Results for crystals that contain strontium: band gaps

The calculations used LDA as implemented in GPAW 26.7.0. They were carried out for 15 crystals that contain strontium. The table gives the resulting band gaps. Structures were not relaxed in this step. They had been relaxed beforehand with r2SCAN. The mean atomic mass was taken from the formula. The calculations do not affect it.

| crystal | mean atomic mass (u) | band gap (eV) |
|---|---|---|
| SrTiO3 (I4/mcm) | 36.7 | 1.850 |
| SrGe2O5 (P-1) | 39.1 | 2.323 |
| Sr2ZrTiO6 (Fm-3m) | 41.0 | 2.371 |
| Ba2SrCaO8 (Immm) | 44.2 | 2.425 |
| Sr2LaNbO6 (Fm-3m) | 50.3 | 3.058 |
| BaSrHfTiO6 (P4/mmm) | 54.7 | 1.750 |
| Sr2NbBiO6 (I4/m) | 57.3 | 2.103 |
| Sr2TaBiO6 (P4/mmm) | 66.1 | 0.000 |
| SrAg2Si2 (I4/mmm) | 71.9 | 0.000 |
| SrSnP (P4/nmm) | 79.1 | 0.000 |
| Sr2HgN2 (I4/mmm) | 80.8 | 0.231 |
| SrZn2Sb2 (P-3m1) | 92.4 | 0.000 |
| SrPd2SbAs (I4mm) | 99.4 | 0.000 |
| Sr2BiSb2P (Imma) | 109.8 | 0.000 |
| NaSrHg2 (Heusler) | 127.9 | 0.000 |

The 8 crystals that contain oxygen have a mean band gap of 1.985 eV. The others have a mean of 0.033 eV. Crystals with a higher mean atomic mass mostly have a smaller band gap. Sr2LaNbO6 does not fit this pattern when set beside SrTiO3. Its mean atomic mass is higher, 50.3 u against 36.7 u. Its band gap is larger, 3.058 eV against 1.850 eV. Sr2HgN2 and Sr2TaBiO6 likewise contradict the tendency. Of the two, Sr2HgN2 has the higher mean atomic mass (80.8 u versus 66.1 u). The band gap of Sr2HgN2 (0.231 eV) is still larger than that of Sr2TaBiO6 (0.000 eV).

Calculations of this kind leave open whether each crystal can be made. Some of the crystals exist only on paper.